### Point defects in crystals that contain antimony and their gap between filled and empty levels and maximum atomic spin moment

VASP was used with HSE06 for all entries. The table holds gap between filled and empty levels and maximum atomic spin moment. It covers 6 point defects in crystals that contain antimony. The geometries were not relaxed in this step. They had been relaxed with PBEsol before.

| crystal | crystal structure | defect | gap between filled and empty levels (eV) | max. spin moment of an atom (μB) |
|---|---|---|---|---|
| SrMg2Sb2 | P-3m1 | middle pair of Al dopants, cell of 30 atoms | 0.00 | 0.0 |
| K3Sb | Fm-3m | K vacancy (next to 8 K), cell of 31 atoms | 0.20 | 0.1 |
| InAlSb2 | I-42d | Sn-doped, cell of 32 atoms | 0.00 | 0.1 |
| AlGaSbP | P3m1 | 11.1% Hg | 0.00 | 0.2 |
| K5CuSb2 | R-3m | Sn-doped, +1.2% biaxial strain in the (0001) plane, cell of 32 atoms | 0.52 | 0.2 |
| InSb | zinc blende | 12.5% Gd | 0.56 | 6.9 |

A larger maximum atomic spin moment mostly goes with a larger gap between filled and empty levels. The link is not strict. An exception is AlGaSbP with 11.1% Hg compared with the K vacancy in K3Sb. Its maximum atomic spin moment is larger: 0.2 μB versus 0.1 μB. Its gap between filled and empty levels is smaller: 0.00 eV versus 0.20 eV.